Density and lattice parameter a calculated for crystals of space group Pm-3

The following table contains calculated values of density and lattice parameter a for 7 crystals of space group Pm-3. The calculations were carried out in UPET with PET-MAD-S 1.6.

```
crystal  density (g/cm³)  a (Å)
Nb6AlSn            8.023  5.260
Nb7Mo              8.624  5.238
AlMo6Sn            9.420  5.029
AlGaMo6            9.212  4.949
AlMo6Ge            9.265  4.947
AlMo6Si            8.779  4.923
V6GaSi             6.373  4.720
```

For Nb6AlSn, the lattice parameter a is largest in the table, at 5.260 Å. For V6GaSi, it is smallest, at 4.720 Å. A clear link between density and lattice parameter a is not apparent in this set of crystals. A single element is replaced by the next one down its group in the series AlMo6Si 4.923 Å, AlMo6Ge 4.947 Å, AlMo6Sn 5.029 Å. At each step, the lattice parameter a rises.